We calculated the band gap, density and lattice parameter a of 8 crystals of space group P4/nbm with r2SCAN. The runs were done in the unnamed plane-wave code. The table below collects the results. The mean atomic mass follows from the composition. It is not an output of the calculations.

| crystal | band gap (eV) | density (g/cm³) | mean atomic mass (u) | a (Å) |
|---|---|---|---|---|
| ZrSiO4 | 3.83 | 5.20 | 31 | 5.09 |
| ZrGeO4 | 4.13 | 6.10 | 38 | 5.14 |
| NiPdB | 0.00 | 9.52 | 59 | 5.19 |
| YNbO4 | 4.10 | 5.60 | 41 | 5.36 |
| BiVO4 | 1.64 | 7.11 | 54 | 5.61 |
| Ta4BC | 0.00 | 15.63 | 124 | 5.67 |
| SrAlGaS4 | 3.11 | 3.12 | 45 | 7.49 |
| SrAlGaSe4 | 2.29 | 4.38 | 71 | 7.81 |

For the 4 crystals that contain oxygen, the band gap averages 3.42 eV. For the others, it averages 1.35 eV. In most cases, the crystals with a higher mean atomic mass have a smaller band gap. ZrGeO4 and ZrSiO4 run against this trend. ZrGeO4 has the higher mean atomic mass (38 u against 31 u). Yet its band gap is larger (4.13 eV against 3.83 eV).